Computed values for crystals of space group Amm2: longitudinal speed of sound, Young's modulus and minimum optical phonon frequency

Calculated with MACE-MPA-0 in MACE, the longitudinal speed of sound, Young's modulus and minimum optical phonon frequency of 8 crystals of space group Amm2 are set out below.

```
crystal      longitudinal speed of sound (km/s)  Young's modulus (GPa)  min. optical phonon at Γ (cm⁻¹)
YbScSi2                                     5.0                 121.41                           134.06
TiAl4W                                      6.1                 157.70                           130.21
Li8SiSnO8                                   7.0                 117.80                           109.76
Hf3Ta5N8                                    6.1                 415.61                            90.27
Ni2Pd3PtSi3                                 5.1                 161.64                            76.11
Y2Mn2AlSb                                   4.2                  84.44                            73.37
ScNbPt2                                     4.0                  88.98                            71.18
Ta3V2N5                                     6.6                 355.33                            56.19
```

Within this set of crystals, the longitudinal speed of sound cannot be read off from the minimum optical phonon frequency. The values of minimum optical phonon frequency span the interval between Ta3V2N5, with 56.19 cm⁻¹, and YbScSi2, with 134.06 cm⁻¹.

The calculations do not indicate whether all the crystals can be prepared, and some have so far existed only on paper.